**On the ionisation energy and band gap of sheets that contain bromine**

In this table you will find 9 sheets that contain bromine. I computed their ionisation energy and band gap with rev-vdW-DF2, running Quantum ESPRESSO.

```
crystal	form	ionisation energy (eV)	band gap (eV)
La2GeBr2	2 layers	4.9	0.390
InBr	single layer	5.2	2.547
GaSBr	2 layers	6.6	1.339
SnPbBr4	2 layers	6.6	2.139
AlTlBr4	2 layers	6.7	2.602
CdPbBr4	2 layers	6.9	2.689
PbBr2	turned 180°, Br over Pb	7.1	2.664
CdBr2	single layer	7.4	3.169
Cd3Br4Cl2	single layer	7.5	3.300
```

If I compare two crystals from the table, the one with the larger band gap more often than not has the higher ionisation energy. I would point to InBr and GaSBr as a case that goes against this. Although InBr has the larger band gap (2.547 eV, compared with 1.339 eV), its ionisation energy (5.2 eV) is lower than that of GaSBr (6.6 eV). If we sort the table by band gap, La2GeBr2 comes at one end with 0.390 eV and Cd3Br4Cl2 at the other with 3.300 eV.